## Calculated values of mean nearest-neighbour distance, Poisson's ratio, longitudinal speed of sound and shear modulus for a set of crystals that contain lanthanum

Here you will find 12 crystals that contain lanthanum together with their mean nearest-neighbour distance, Poisson's ratio, longitudinal speed of sound and shear modulus. Every value comes from a MACE-MPA-0 calculation run in MACE 0.3.16.

| crystal | structure | mean nearest-neighbour distance (Å) | Poisson's ratio | longitudinal speed of sound (km/s) | shear modulus (GPa) |
|---|---|---|---|---|---|
| La4As3N | Pm-3m | 3.01 | 0.2286 | 4.62 | 45.3 |
| LaNd3S4 | Pm-3m | 2.89 | 0.2953 | 4.72 | 38.9 |
| ThLaZn4 | Pmmm | 2.85 | 0.2688 | 3.38 | 28.6 |
| LaCeZn17 | R3m | 2.66 | 0.2558 | 4.42 | 46.8 |
| La2Al6AuPt | Cm | 2.64 | 0.2747 | 4.72 | 46.1 |
| La3PrCl4O4 | I4mm | 2.63 | 0.3124 | 4.52 | 30.2 |
| LaCo4Ni | Cmmm | 2.50 | 0.3395 | 4.77 | 45.4 |
| LaSeO | Cmce | 2.41 | 0.3235 | 4.65 | 34.8 |
| La2ScInO6 | R3 | 2.18 | 0.2671 | 5.24 | 54.3 |
| LaBi3O8 | Cm | 2.16 | 0.3045 | 4.00 | 35.9 |
| La4AlCuO8 | C2/m | 2.10 | 0.3170 | 5.34 | 50.6 |
| LaTa2AlO8 | C2 | 1.93 | 0.2562 | 4.92 | 53.2 |

If you sort by shear modulus, La2ScInO6 comes out on top with 54.3 GPa, while ThLaZn4 sits at the bottom with 28.6 GPa. Crystals with a higher longitudinal speed of sound tend to have a higher shear modulus as well, though not in every case. One exception is LaNd3S4. Its longitudinal speed of sound is higher than that of LaCeZn17 (4.72 km/s against 4.42 km/s), yet its shear modulus is lower (38.9 GPa against 46.8 GPa). Similar longitudinal speed of sound does not guarantee similar shear modulus: La4As3N has 4.62 km/s and 45.3 GPa, while LaSeO has 4.65 km/s and 34.8 GPa. If you split the table, the 3 crystals that contain aluminium come to a mean shear modulus of 50.0 GPa, compared with 40.0 GPa for the rest.